Calculated values of the maximum shift of a host atom and maximum gap near the Fermi level are reported here for 10 point defects in crystals that contain sulfur. All calculations were carried out in GPAW 26.7.0 at the PBE+D3(BJ) level.

```
crystal,crystal structure,defect,max. shift of a host atom (Å),max. gap near the Fermi level (eV)
Ga3InSe2S2,P3m1,"In-on-Ga antisite (next to 1 In and 3 S), cell of 32 atoms",0.188,0.87
Ga2In2SeS3,P3m1,"S interstitial, cell of 33 atoms",1.078,0.84
Al2SeS,P-6m2,"Se vacancy, cell of 31 atoms",0.269,0.82
W2SeS3,P3m1,"Se-on-S antisite (site 2 of 3), cell of 24 atoms",0.025,0.81
WMo3S8,Pmm2,"W-on-Mo antisite (site 1 of 3), cell of 24 atoms",0.005,0.77
Sn3SeS5,P3m1,"Sn vacancy (site 2 of 3), cell of 35 atoms",1.102,0.72
WMo3Se3S5,P3m1,"S-on-Se antisite (site 2 of 3), cell of 36 atoms",0.032,0.61
W2Mo2Se3S5,Pm,"Se-on-Mo antisite (next to 5 S and 1 Se), cell of 24 atoms",0.131,0.50
Mo2TeSe2S,P3m1,"Se-on-Te antisite, cell of 24 atoms",0.031,0.42
ZrSnSe2S2,Pm,"O interstitial, cell of 25 atoms",1.323,0.32
```

No clear relation between the maximum shift of a host atom and the maximum gap near the Fermi level is seen in this table. The largest maximum gap near the Fermi level in the table is found for the In-on-Ga antisite in Ga3InSe2S2 (0.87 eV), the smallest for the O interstitial in ZrSnSe2S2 (0.32 eV).